**Density, band gap, shear modulus and elastic constant C33 across crystals that contain calcium**

I ran PBEsol calculations in GPAW 26.7.0 on 10 crystals that contain calcium, and the table below collects their density, band gap, shear modulus and elastic constant C33.

| crystal | density (g/cm³) | band gap (eV) | shear modulus (GPa) | C33 (GPa) |
|---|---|---|---|---|
| CaAl2SnO6 (R-3) | 4.127 | 4.069 | 68 | 170 |
| SrCa2F6 (I4/mmm) | 3.666 | 6.967 | 38 | 155 |
| CaLiAs (P-6m2) | 3.194 | 0.202 | 28 | 100 |
| CaAlSbO (P6_3mc) | 4.008 | 1.325 | 33 | 89 |
| CaCd2SbP (P3m1) | 5.637 | 0.000 | 26 | 83 |
| CaAl2 (I4/mmm) | 2.404 | 0.000 | 17 | 73 |
| CaMg2Bi2 (P-3m1) | 5.706 | 0.584 | 24 | 63 |
| CaMoSe4 (I4_1/a) | 4.714 | 0.000 | 8 | 42 |
| CaLiGa (P-6m2) | 2.845 | 0.000 | 14 | 35 |
| K2Ca2BiAs (P4mm) | 3.393 | 1.050 | 10 | 33 |

The elastic constant C33 is highest for CaAl2SnO6 and lowest for K2Ca2BiAs, at 170 GPa and 33 GPa respectively. Crystals with a higher elastic constant C33 mostly have a higher shear modulus as well, though not in every case. CaLiAs and CaAlSbO do not fit the tendency. With 100 GPa against 89 GPa, CaLiAs has the higher elastic constant C33, while its shear modulus of 28 GPa is lower than the 33 GPa of CaAlSbO.